Table of density of states near the Fermi level and work function for films that contain platinum

Each of the 8 films that contain platinum in the table has its density of states near the Fermi level and work function from a calculation with PW91, run in VASP 6.6.1. Before these calculations, all structures were relaxed with a different method, PBE.

```
crystal          crystal structure                     film  DOS within 0.2 eV of the Fermi level (states/eV per atom)  work function (eV)
Hf4CdPt(100)                     –  12 Å, Hf at the surface                                                      1.258               4.183
ZnGa4PtGe4(010)                  –  12 Å, Ge at the surface                                                      0.433               4.682
AuPt(110)                        –  12 Å, Au at the surface                                                      0.934               5.562
ZnAl4Ga4Pt(010)                  –  12 Å, Al at the surface                                                      0.392               3.946
PdPt3(111)              Cu3Au type                   11.4 Å                                                      1.998               5.608
ZnGa8Pt(010)                     –  12 Å, Ga at the surface                                                      0.394               4.062
NiPtGe2(100)                Pmn2_1                    7.3 Å                                                      0.514               4.664
CuPt(10-10)                   R-3m                    6.3 Å                                                      0.838               5.199
```

In general, the density of states near the Fermi level is higher where the work function is larger, though not in every case. ZnGa4PtGe4(010) and Hf4CdPt(100) go against the tendency. With 4.682 eV against 4.183 eV, the work function of ZnGa4PtGe4(010) is larger, while its density of states near the Fermi level, 0.433 states/eV per atom, is lower than that of Hf4CdPt(100), 1.258 states/eV per atom. For AuPt(110) and PdPt3(111), the work functions almost match at 5.562 eV and 5.608 eV, yet the densities of states near the Fermi level are clearly apart, 0.934 states/eV per atom against 1.998 states/eV per atom.